# Computed band gap, elastic constant C12 and lattice parameter c for crystals of space group P-42m that contain phosphorus

The table below gives calculated values of the band gap, elastic constant C12 and lattice parameter c for 11 crystals of space group P-42m that contain phosphorus. All calculations used PBEsol as implemented in VASP.

| crystal | band gap (eV) | C12 (GPa) | c (Å) |
|---|---|---|---|
| Al2GaInP4 | 1.46 | 62 | 5.54 |
| In4SbAs2P | 0.00 | 43 | 6.13 |
| Al4SbAs2P | 0.51 | 52 | 5.75 |
| Al4AsPN2 | 0.00 | 74 | 4.97 |
| In4AsPN2 | 0.00 | 72 | 5.48 |
| AlGa2InP4 | 1.37 | 59 | 5.57 |
| Ga4AsPN2 | 0.00 | 80 | 5.01 |
| In4SbAsP2 | 0.00 | 45 | 6.11 |
| Ga4SbAsP2 | 0.23 | 50 | 5.67 |
| B4AsPN2 | 0.00 | 108 | 4.21 |
| Al4SbAsP2 | 0.45 | 55 | 5.70 |

Among the crystals listed, the highest elastic constant C12 is found for B4AsPN2, at 108 GPa, while In4SbAs2P has the lowest, at 43 GPa. Across the table, lattice parameter c and elastic constant C12 broadly move in opposite directions.

One departure from this trend involves Al4SbAs2P and Ga4SbAsP2: although the lattice parameter c of Al4SbAs2P is larger (5.75 Å versus 5.67 Å), its elastic constant C12, 52 GPa, is higher than that of Ga4SbAsP2, 50 GPa. Down the group, the elastic constant C12 decreases monotonically (Al4SbAsP2 55 GPa, Ga4SbAsP2 50 GPa, In4SbAsP2 45 GPa). Of the crystals in the table, 4 contain nitrogen. Their mean elastic constant C12 is 84 GPa, whereas that of the others is 52 GPa.